Volume per atom, density of states near the Fermi level and density for a set of crystals of space group P6_3/mmc

For 13 crystals of space group P6_3/mmc, the volume per atom, density of states near the Fermi level and density were calculated with optB88-vdW, using CP2K 2026.2, and are collected in the table below. The mean atomic mass in the table is fixed by the formula of each crystal, so no calculation is needed for it.

\begin{tabular}{lrrrr}
\hline
crystal & volume per atom (Å³) & DOS within 0.2 eV of the Fermi level (states/eV per atom) & mean atomic mass (u) & density (g/cm³) \\
\hline
Hf2PbC & 18.113 & 0.4 & 144.0 & 13.205 \\
Hf2InC & 17.630 & 0.2 & 121.0 & 11.392 \\
Ag & 18.264 & 0.3 & 107.9 & 9.807 \\
Li2Pt & 13.738 & 0.1 & 69.7 & 8.419 \\
PtS2 & 18.827 & 0.7 & 86.4 & 7.620 \\
RuSe2 & 21.230 & 1.1 & 86.3 & 6.753 \\
NbC & 13.399 & 0.5 & 52.5 & 6.501 \\
Ti2CS & 12.586 & 0.3 & 35.0 & 4.611 \\
Li2CuSb & 18.722 & 0.1 & 49.8 & 4.417 \\
Li2CuAs & 15.315 & 0.1 & 38.1 & 4.130 \\
Li2CuP & 13.702 & 0.1 & 27.1 & 3.284 \\
SiS2 & 18.381 & 0.1 & 30.7 & 2.777 \\
Al & 16.741 & 0.4 & 27.0 & 2.676 \\
\hline
\end{tabular}

On the whole, the density and the mean atomic mass rise together: where the density is higher, the mean atomic mass is mostly higher too. The trend does not hold for Li2Pt and PtS2. Although Li2Pt has the higher density, 8.419 g/cm³ compared with 7.620 g/cm³, its mean atomic mass of 69.7 u is lower than that of PtS2, 86.4 u. For PtS2 the lower density follows from the space its atoms occupy. Each atom has 18.827 Å³, while in Li2Pt each has 13.738 Å³, and this outweighs the heavier atoms of PtS2.